The data cover 6 crystals of space group P-4m2 that contain arsenic. Their density and lattice parameter a were computed in VASP 6.6.1 at the AM05 level. The mean atomic mass is not a result of the calculations. It follows from the formula.

| crystal | mean atomic mass (u) | density (g/cm³) | a (Å) |
|---|---|---|---|
| Ga2SbAs | 84 | 5.4 | 4.1742 |
| In2AsP | 84 | 5.2 | 4.2384 |
| GaInAs2 | 84 | 5.4 | 4.1555 |
| GaAlAs2 | 62 | 4.5 | 4.0179 |
| Ga2AsP | 61 | 4.8 | 3.9279 |
| Al2AsP | 40 | 3.1 | 3.9462 |

As a rule, a higher mean atomic mass comes with a larger lattice parameter a. The trend is clear but not strict. Against the trend, the lattice parameter a of Ga2AsP is smaller than that of Al2AsP, at 3.9279 Å against 3.9462 Å. This holds although the mean atomic mass of Ga2AsP is higher, at 61 u against 40 u. In the series Al2AsP 3.9462 Å, Ga2AsP 3.9279 Å, In2AsP 4.2384 Å, only one element changes, moving down its group. The lattice parameter a rises at some steps and falls at others.